## Effective electron mass and minimum direct gap of crystals of two elements

Here are 11 crystals of two elements. We calculated their effective electron mass and minimum direct gap with LDA, using FLEUR MaX-R8.1. Structures first, then these numbers. The structures were relaxed with PBEsol.

| crystal | structure | electron mass (mₑ) | minimum direct gap (eV) |
|---|---|---|---|
| LiF | rock salt | 0.907 | 8.98 |
| LiCl | wurtzite | 0.506 | 5.56 |
| SrCl2 | fluorite | 0.365 | 5.13 |
| MgO | rock salt | 0.349 | 4.67 |
| AlP | wurtzite | 0.319 | 2.26 |
| ZnS | wurtzite | 0.166 | 2.03 |
| AlAs | zinc blende | 0.314 | 1.77 |
| TiO2 | fluorite | 0.651 | 1.75 |
| Ca3P2 | P-3m1 | 0.604 | 1.56 |
| MgTe3 | P-42_1m | 0.149 | 0.54 |
| PtS | P4_2/mmc | 1.080 | 0.49 |

Sort by the effective electron mass and look at the minimum direct gap. It jumps around. No clear relation. For the effective electron mass, the two ends are PtS at 1.080 mₑ and MgTe3 at 0.149 mₑ.